Crystals of space group P3m1 that contain nitrogen: calculated density and lattice parameter a

The values in the table below are the density and lattice parameter a of 11 crystals of space group P3m1 that contain nitrogen, calculated with PW91 using VASP 6.6.1. I included the mean atomic mass, though it comes from the formula alone and not from the calculations. PW91 usually gives volumes slightly larger than measured, and so densities that are slightly too low.

| crystal | density (g/cm³) | a (Å) | mean atomic mass (u) |
|---|---|---|---|
| NbCrW3N5 | 12.552 | 2.88 | 76.65 |
| TiNbW3N5 | 12.158 | 2.90 | 76.23 |
| NbAlW3N5 | 11.961 | 2.89 | 74.14 |
| HfTiWN3 | 11.896 | 3.09 | 75.37 |
| TaNbCN | 11.318 | 3.04 | 74.97 |
| HfMoCN | 11.063 | 3.00 | 75.11 |
| HfTiRuN3 | 9.816 | 3.20 | 61.57 |
| VWN2 | 9.527 | 3.03 | 65.70 |
| HfTiVN3 | 8.766 | 3.08 | 53.22 |
| TiMoN2 | 7.153 | 2.88 | 42.96 |
| TiMoCN | 6.825 | 2.94 | 42.46 |

HfTiWN3 and HfTiVN3 have nearly the same lattice parameter a, 3.09 Å and 3.08 Å, yet their densities differ clearly, at 11.896 g/cm³ and 8.766 g/cm³. Between the lattice parameter a and the density I can see no clear relation in this table. The mean lattice parameter a is 3.09 Å for the 4 crystals that contain hafnium and 2.94 Å for all the others.